Below are Poisson's ratio, band gap and transverse speed of sound of 17 crystals that contain tellurium, all computed with PBEsol using the unnamed plane-wave code.

```
crystal             Poisson's ratio  band gap (eV)  transverse speed of sound (km/s)
Sn5Te4Se (I4/mmm)             0.252           0.00                               2.1
Ag4TeSe5 (I4/m)               0.359           0.00                               1.8
GeSn2Te3Se (Cm)               0.317           0.00                               1.5
Sn4TeSeS6 (R3m)               0.251           0.17                               2.2
LiGaTe2 (I-42d)               0.313           1.69                               1.6
Zn3CdTe3Se (P3m1)             0.318           0.22                               1.9
Zn5HgTe5S (P3m1)              0.318           0.00                               1.9
LiPTeO6 (Imma)                0.202           1.85                               5.1
ZnInAsTe (R3m)                0.297           0.23                               2.1
Cd4HgTe4Se (Imm2)             0.351           0.18                               1.5
ZrTe (NiAs type)              0.240           0.00                               2.9
CdAu2SnTe4 (I-42m)            0.372           0.00                               1.4
Mg3Te2Se (P3m1)               0.355           1.76                               1.8
Al2HgTe4 (P-42m)              0.290           0.84                               1.7
AgInTe2 (P-4m2)               0.361           0.00                               1.5
Mg2Cd2Te3S (Cm)               0.351           1.10                               1.7
LiInTe2 (Imma)                0.330           0.00                               1.6
```

Where the transverse speed of sound is higher, the Poisson's ratio is usually lower. This does not hold for Ag4TeSe5 and GeSn2Te3Se. Although Ag4TeSe5 has the higher transverse speed of sound (1.8 km/s against 1.5 km/s), its Poisson's ratio of 0.359 is higher than the 0.317 of GeSn2Te3Se. Values of Poisson's ratio run from 0.202 (LiPTeO6) up to 0.372 (CdAu2SnTe4).